## Calculated maximum atomic spin moment, defect formation energy and outward shift of the neighbours for point defects in crystals that contain oxygen

The table below gives the maximum atomic spin moment, defect formation energy and outward shift of the neighbours of 9 point defects in crystals that contain oxygen, as calculated with PBEsol in the unnamed code.

```
crystal,crystal structure,defect,max. spin moment of an atom (μB),defect formation energy (eV),mean outward shift of neighbours (Å)
EuO,rock salt,"O vacancy, cell of 31 atoms",6.543,6.5,0.07
Mg6NiO8,Fm-3m,"Ni-on-Mg antisite, cell of 30 atoms",1.551,4.3,-0.01
HfTi3O8,C222,"Ti vacancy (site 1 of 2), cell of 35 atoms",0.731,15.8,0.23
Zn2SiO4,I-42d,"Si vacancy, cell of 27 atoms",0.663,14.7,0.17
Si2SnO6,C2,"Sn vacancy, cell of 35 atoms",0.612,12.2,0.05
HfTiO4,Pmc2_1,"Hf vacancy, cell of 23 atoms",0.571,14.8,-0.34
Na7Al3O8,P-1,"Na vacancy (site 7 of 7), cell of 35 atoms",0.132,3.4,0.19
Li5TaO5,C2/m,"Li vacancy (site 1 of 3), cell of 32 atoms",0.114,4.7,0.12
KClO3,P2_1/m,"K vacancy, cell of 39 atoms",0.048,5.4,0.12
```

No clear tendency is found when the outward shift of the neighbours is compared with the maximum atomic spin moment in this set. The outward shift of the neighbours is largest for the Ti vacancy in HfTi3O8 (0.23 Å) and smallest for the Hf vacancy in HfTiO4 (−0.34 Å).